For 11 point defects in crystals that contain nitrogen we tabulate the maximum atomic spin moment and maximum gap near the Fermi level. These are computed results, obtained with revTPSS using VASP 6.6.1. Note for reference: the atomic positions and cells were relaxed with PBEsol before these calculations were run.

```
crystal    crystal structure                                               defect  max. spin moment of an atom (μB)  max. gap near the Fermi level (eV)
Mg4HfN4                P-43m                            C-doped, cell of 36 atoms                               0.3                               1.509
ScAl5N6                   Cm                           Si-doped, cell of 36 atoms                               0.2                               1.772
Si2GeN4                   Pm                           Sb-doped, cell of 28 atoms                               0.2                               1.853
GaAl3N4                P-43m                            C-doped, cell of 32 atoms                               0.3                               2.474
HfSi5N8                  I-4           N vacancy (next to 3 Si), cell of 27 atoms                               0.2                               1.141
V3Al3N8                   R3                                              6.25% C                               0.2                               0.532
SiGeN2O                   Cm  N vacancy (next to 1 Ge and 2 Si), cell of 29 atoms                               0.2                               1.642
AlN                 wurtzite     6.25% Pb, +1% biaxial strain in the (0001) plane                               0.2                               2.077
SiGe4SnN8               C2/m                           Ga-doped, cell of 28 atoms                               0.1                               1.501
Si3N4                 P6_3/m                                              12.5% C                               0.3                               2.704
V3Ga3N8                   Pm                     H interstitial, cell of 29 atoms                               0.5                               0.686
```

Knowing the maximum gap near the Fermi level of a crystal here tells us little about its maximum atomic spin moment. Compare C-doped Mg4HfN4 and Ga-doped SiGe4SnN8: their maximum gaps near the Fermi level are almost equal, at 1.509 eV and 1.501 eV, whereas their maximum atomic spin moments differ markedly, at 0.3 μB and 0.1 μB.